We look at 8 point defects in crystals that contain platinum in this table. The columns hold the outward shift of the neighbours, gap between filled and empty levels and maximum shift of a host atom. Every value was calculated with the unnamed plane-wave code using r2SCAN+rVV10.

| crystal | crystal structure | defect | mean outward shift of neighbours (Å) | gap between filled and empty levels (eV) | max. shift of a host atom (Å) |
|---|---|---|---|---|---|
| Na2PtC2 | P-3m1 | C vacancy, cell of 29 atoms | -0.28 | 0.3 | 0.28 |
| HfPtSn2S8 | P3m1 | Sn vacancy (site 1 of 2), cell of 35 atoms | -0.25 | 0.2 | 1.94 |
| PdPtTe4 | P2_1/c | Pd vacancy, cell of 23 atoms | -0.01 | 0.0 | 0.07 |
| PtSn2Se3S3 | Cm | Se-on-S antisite (site 2 of 3), cell of 36 atoms | 0.02 | 1.2 | 0.03 |
| PtSn3Se8 | P-3m1 | Se vacancy (site 4 of 4), cell of 35 atoms | 0.06 | 0.3 | 0.61 |
| YPtBi | half-Heusler | Y vacancy, cell of 23 atoms | 0.07 | 0.0 | 0.10 |
| PtSnS4 | P2/m | S-on-Pt antisite, cell of 24 atoms | 0.08 | 1.1 | 0.23 |
| ZrPtTeS3 | P3m1 | Zr vacancy, cell of 23 atoms | 0.08 | 0.0 | 0.63 |

In this table, knowing the gap between filled and empty levels of a crystal tells you little about its maximum shift of a host atom. The two are not clearly linked. Now group the crystals. Take the 4 that contain tin. Their gap between filled and empty levels averages 0.7 eV. For the rest, the average is 0.1 eV.